Calculated density and volume per atom are tabulated for 7 crystals that contain tellurium. Calculations were done with PET-OMat-S+D3(BJ) in UPET.

| crystal | structure | density (g/cm³) | volume per atom (Å³) |
|---|---|---|---|
| Cd4TeSe3 | P-43m | 5.604 | 30.2 |
| Mo3TeSeS4 | Cm | 6.041 | 19.0 |
| Sb2As2Te3Se3 | C2/m | 6.236 | 27.0 |
| CdCu2SiTe4 | Ama2 | 5.885 | 27.4 |
| Bi3SbTe6 | R-3m | 7.526 | 33.4 |
| AlGa3Te2Se2 | Cm | 4.971 | 27.1 |
| GaInTeSe | P3m1 | 5.467 | 29.7 |

The density ranges from 4.971 g/cm³ for AlGa3Te2Se2 to 7.526 g/cm³ for Bi3SbTe6. No clear relation between the density and the volume per atom is seen in this table. The mean atomic mass in u, divided by the volume per atom in Å³, gives the density once multiplied by 1.6605 to convert to g/cm³.

Whether each of these crystals can be made is not shown by such calculations, and some are known only on paper.